Calculations with PBEsol in VASP 6.6.1 supplied the mean nearest-neighbour distance, effective electron mass and minimum direct gap for the 16 crystals that contain lithium listed here.

| crystal | structure | mean nearest-neighbour distance (Å) | electron mass (mₑ) | minimum direct gap (eV) |
|---|---|---|---|---|
| Li6AsPO8 | P23 | 1.78 | 0.62 | 4.408 |
| Li2GeN2 | I4/mmm | 1.84 | 0.42 | 2.162 |
| Li8SnO6 | P6_3cm | 1.95 | 0.59 | 2.321 |
| Li2SnF6 | P-31m | 2.00 | 0.79 | 5.183 |
| SrLi2TaNbO7 | I4mm | 2.03 | 0.42 | 2.003 |
| Ba2LiBrO6 | Fm-3m | 2.06 | 0.48 | 0.577 |
| CsLiO | Cmcm | 2.14 | 0.44 | 1.614 |
| CsLiNb2O6 | P4/mmm | 2.17 | 0.38 | 1.489 |
| Li5PS4Cl2 | Amm2 | 2.22 | 1.22 | 2.714 |
| LiGaTeS | R3m | 2.35 | 0.27 | 1.470 |
| Li3VTe3S | R3m | 2.37 | 1.68 | 1.218 |
| LiSbS2 | R3m | 2.43 | 0.78 | 1.442 |
| LiNbS2 | P6_3/mmc | 2.49 | 0.52 | 1.629 |
| Li3AgSe2 | R-3m | 2.52 | 0.43 | 1.432 |
| SrLiAs | P-6m2 | 2.78 | 0.79 | 0.808 |
| LiBiSe2 | R-3m | 2.83 | 0.17 | 0.900 |

The spread in minimum direct gap is bounded by Ba2LiBrO6, at 0.577 eV, and Li2SnF6, at 5.183 eV. Crystals with a larger minimum direct gap tend, on the whole, to have a smaller mean nearest-neighbour distance. The tendency does not hold everywhere. For LiNbS2, the minimum direct gap is 1.629 eV, above the 0.577 eV of Ba2LiBrO6, but the mean nearest-neighbour distance of LiNbS2, 2.49 Å, is larger than that of Ba2LiBrO6, 2.06 Å.